The following table gives the band gap and volume per atom for 11 crystals of space group P4mm that contain oxygen. These values come from r2SCAN calculations carried out in VASP.

```json
[
  {"crystal": "Mg2ZnHgO4", "band gap (eV)": 0.00, "volume per atom (Å³)": 11.270},
  {"crystal": "AgBiO2", "band gap (eV)": 0.38, "volume per atom (Å³)": 15.429},
  {"crystal": "LaAg2BiSe2O2", "band gap (eV)": 0.73, "volume per atom (Å³)": 19.601},
  {"crystal": "ZrHfGe2O6", "band gap (eV)": 1.66, "volume per atom (Å³)": 13.797},
  {"crystal": "WSO6", "band gap (eV)": 1.71, "volume per atom (Å³)": 12.055},
  {"crystal": "K2TaNbO6", "band gap (eV)": 2.00, "volume per atom (Å³)": 12.850},
  {"crystal": "Na2TaNbO6", "band gap (eV)": 2.16, "volume per atom (Å³)": 12.379},
  {"crystal": "BaSrZrTiO6", "band gap (eV)": 2.30, "volume per atom (Å³)": 13.520},
  {"crystal": "BaZr2PbO6", "band gap (eV)": 3.66, "volume per atom (Å³)": 14.707},
  {"crystal": "BaSrZrHfO6", "band gap (eV)": 3.92, "volume per atom (Å³)": 14.360},
  {"crystal": "Sr2ZrHfO6", "band gap (eV)": 4.08, "volume per atom (Å³)": 14.077}
]
```

Across these crystals, the band gap does not follow the volume per atom in any clear way. Sr2ZrHfO6 has the largest band gap in the table, and Mg2ZnHgO4 has the smallest band gap. Separating the 5 crystals that contain zirconium from the rest gives a mean band gap of 3.12 eV for this group and 1.16 eV for the remainder.